### Computed minimum optical phonon frequency and transverse speed of sound for crystals that contain sulfur

The minimum optical phonon frequency and transverse speed of sound of 10 crystals that contain sulfur were computed with SevenNet-l3i5. SevenNet was used for all runs, and the table shows the results.

\begin{tabular}{lrrr}
\hline
crystal & structure & min. optical phonon at Γ (cm⁻¹) & transverse speed of sound (km/s) \\
\hline
Y2Si2S7 & C2/m & -129 & 2.8 \\
Mg2SnS3 & Immm & 43 & 2.8 \\
Zn4SiS6 & Cc & 52 & 2.7 \\
Ge6Se5S & P2/m & -106 & 2.5 \\
TaInS2O2 & Cmmm & 45 & 2.5 \\
Zn5TeSe2S2 & Imm2 & 43 & 2.2 \\
GaCuSO & P3m1 & 54 & 1.9 \\
PbSO4 & Pmn2\_1 & 34 & 1.8 \\
Zn2Pb2Se3S & Pm & 32 & 1.4 \\
Hg5Te4S & R3m & 14 & 1.3 \\
\hline
\end{tabular}

The data give no clear trend between the minimum optical phonon frequency and the transverse speed of sound.

Imaginary phonon frequencies are shown in the table with a negative sign. Any such value means that this form of the structure is not stable. Not every crystal here is known to exist. Some are only hypothetical, and the calculations cannot tell which can be made.